# Distance to the site's neighbours and change in volume per atom of point defects in crystals that contain iron

Here we have 6 point defects in crystals that contain iron. For each one, the distance to the site's neighbours and change in volume per atom were calculated with PET-OMat-S+D3(BJ) in UPET.

| crystal | crystal structure | defect | mean distance to neighbours (Å) | change in volume (%) |
|---|---|---|---|---|
| La2AlFeO6 | R-3 | Mg-doped, cell of 40 atoms | 2.0290 | 1.3 |
| NaFeO2 | C2/m | Cd-doped, cell of 32 atoms | 2.2633 | 2.3 |
| Al2Fe | Fddd | Rh-doped, cell of 48 atoms | 2.5970 | 0.7 |
| FeSi | P2_13 | 25% Mn | 2.5251 | 0.9 |
| NbFeSb | half-Heusler | 12.5% Zr | 2.6176 | 1.0 |
| FePS | P2_1/c | Os-doped, cell of 36 atoms | 2.3100 | 1.7 |

In the table, NbFeSb with 12.5% Zr has the largest distance to the site's neighbours. That value is 2.6176 Å. At the other end sits Mg-doped La2AlFeO6, with 2.0290 Å. Now compare the change in volume per atom with the distance to the site's neighbours. Crystals whose change in volume per atom is larger mostly have a smaller distance to the site's neighbours. This is a tendency, not a strict rule. Compare Cd-doped NaFeO2 with Mg-doped La2AlFeO6. The change in volume per atom is 2.3 % for Cd-doped NaFeO2 and 1.3 % for Mg-doped La2AlFeO6. The distance to the site's neighbours is 2.2633 Å for Cd-doped NaFeO2 and 2.0290 Å for Mg-doped La2AlFeO6. So here the trend breaks, since the distance to the site's neighbours of Cd-doped NaFeO2 is larger.